For 13 crystals of two elements, we calculated the density and volume per atom with PBE as implemented in VASP 6.6.1. The mean atomic mass in the table is not a result of the calculations. It follows directly from the chemical formula.

```
crystal    structure  density (g/cm³)  volume per atom (Å³)  mean atomic mass (u)
Ag2Au    cubic Laves            12.16                  18.8                 137.6
Pb3Cl     Cu3Au type             9.00                  30.3                 164.3
CsBi3         I4/mmm             8.65                  36.5                 190.0
BiAs            P3m1             7.38                  32.0                 142.0
La3N           Im-3m             7.27                  24.6                 107.7
Bi2Te3          C2/m             7.24                  36.7                 160.2
Zr7Ge          Fm-3m             6.75                  21.9                  88.9
Cd2I     cubic Laves             6.59                  29.5                 117.2
AsSe4           Cmmm             5.63                  23.1                  78.2
In2As3         P-3m1             5.32                  28.4                  90.9
CaSn2       fluorite             4.74                  32.4                  92.5
RuSi4          Im-3m             4.21                  16.8                  42.7
Al3N           Pm-3n             2.84                  13.9                  23.7
```

In most cases, the crystals with the higher mean atomic mass also have the larger volume per atom. Ag2Au and In2As3 run against this tendency. Ag2Au has the higher mean atomic mass of the two (137.6 u against 90.9 u), yet its volume per atom is smaller (18.8 Å³ against 28.4 Å³). Bi2Te3 shows the largest volume per atom, 36.7 Å³. At the other end, Al3N has the smallest volume per atom, 13.9 Å³.